## Table of crystals that contain lead with their formation energy, effective hole mass, volume per atom and density

The table below lists the formation energy, effective hole mass, volume per atom and density of 14 crystals that contain lead, all calculated with r2SCAN in the unnamed code.

| crystal | formation energy (eV/atom) | hole mass (mₑ) | volume per atom (Å³) | density (g/cm³) |
|---|---|---|---|---|
| Pb3SeS2 (I4/mmm) | -0.68 | 0.15 | 27.62 | 7.662 |
| Cs2Pb2IBr5 (I4/mmm) | -1.54 | 0.17 | 43.33 | 4.624 |
| ZrHfTi2Pb4O12 (I4mm) | -2.63 | 0.55 | 13.58 | 8.474 |
| Hf3SnPb2O9 (P-3m1) | -2.66 | 0.52 | 14.12 | 9.507 |
| HfSnPb2O6 (C2/m) | -2.18 | 1.02 | 13.69 | 9.793 |
| SnPb5O8 (P4_22_12) | -1.35 | 1.26 | 18.17 | 8.373 |
| Ti2SnPb3O9 (Cm) | -2.22 | 0.65 | 13.05 | 8.315 |
| Hf2SnPbO6 (Amm2) | -2.71 | 0.62 | 14.31 | 9.040 |
| Cs2Pb2Br3Cl3 (Pmm2) | -1.68 | 0.20 | 39.25 | 4.342 |
| Pb8Te4SeS3 (R-3m) | -0.58 | 0.14 | 30.90 | 7.869 |
| HfTiPb2O6 (P4/mmm) | -2.61 | 0.47 | 13.13 | 9.315 |
| PbSe (rock salt) | -0.68 | 0.14 | 29.47 | 8.061 |
| SrCu2Pb3O6 (C2) | -1.28 | 0.35 | 14.92 | 8.645 |
| MgSn2Pb3Te6 (C2/m) | -0.49 | 0.13 | 32.66 | 6.987 |

Cs2Pb2IBr5 has the largest volume per atom in the table (43.33 Å³), and Ti2SnPb3O9 has the smallest volume per atom (13.05 Å³). As a rule, a higher density goes along with a smaller volume per atom in this table, though it doesn't hold for every pair. Hf3SnPb2O9 and Ti2SnPb3O9 go against it. The density of Hf3SnPb2O9 is higher than that of Ti2SnPb3O9 (9.507 g/cm³ and 8.315 g/cm³), but the volume per atom of Hf3SnPb2O9 is larger: 14.12 Å³ compared with 13.05 Å³. Even though its atoms take up more room, Hf3SnPb2O9 comes out denser than Ti2SnPb3O9. The reason is the mean atomic mass, 81 u for Hf3SnPb2O9 versus 65 u for Ti2SnPb3O9. Since density is that mass divided by the volume per atom, the heavier atoms more than make up for the extra volume. The 8 crystals that contain oxygen have a mean volume per atom of 14.37 Å³. The rest come to 33.87 Å³.